## Band gap, electron affinity and mean nearest-neighbour distance computed for films with (11-20) faces that contain arsenic

For 12 films with (11-20) faces that contain arsenic, the table gives the band gap, electron affinity and mean nearest-neighbour distance as calculated in Quantum ESPRESSO 7.5 at the PBEsol level.

| crystal | crystal structure | film | band gap (eV) | electron affinity (eV) | mean nearest-neighbour distance (Å) |
|---|---|---|---|---|---|
| SrAs2O6(11-20) | P-31m | 9.8 Å | 2.697 | 4.62 | 1.8772 |
| Al2B3As5(11-20) | R3m | 7.2 Å | 0.559 | 4.55 | 2.1212 |
| GaInAsN(11-20) | – | 7 Å, As at the surface | 0.185 | 4.36 | 2.1545 |
| Ga3AsP2(11-20) | P3m1 | 3.9 Å | 1.682 | 3.77 | 2.3107 |
| In4AsP2N(11-20) | R3m | 4.0 Å | 1.600 | 3.81 | 2.3426 |
| CdSiAs2(11-20) | R3m | 8.2 Å | 0.317 | 4.59 | 2.3880 |
| AlAs(11-20) | wurtzite | 14.0 Å | 1.328 | 4.04 | 2.4381 |
| AlIn2As3(11-20) | P3m1 | 4.2 Å | 1.623 | 3.67 | 2.5009 |
| In5As2P3(11-20) | R3m | 8.4 Å | 1.081 | 4.01 | 2.5436 |
| In2AsP(11-20) | R3m | 10.6 Å | 0.852 | 4.15 | 2.5629 |
| CaAlAs(11-20) | P3m1 | 7.9 Å | 0.326 | 2.99 | 2.6259 |
| K4ZnAs2(11-20) | R-3m | 11.4 Å | 0.535 | 2.30 | 2.8267 |

There is a tendency for the mean nearest-neighbour distance to be smaller when the electron affinity is larger. The tendency does not hold for In2AsP(11-20) and Ga3AsP2(11-20). Although In2AsP(11-20) has a larger electron affinity (4.15 eV against 3.77 eV), its mean nearest-neighbour distance of 2.5629 Å is larger than the 2.3107 Å of Ga3AsP2(11-20). The electron affinity hardly separates SrAs2O6(11-20) (4.62 eV) from CdSiAs2(11-20) (4.59 eV). Their mean nearest-neighbour distances, 1.8772 Å and 2.3880 Å, are clearly apart.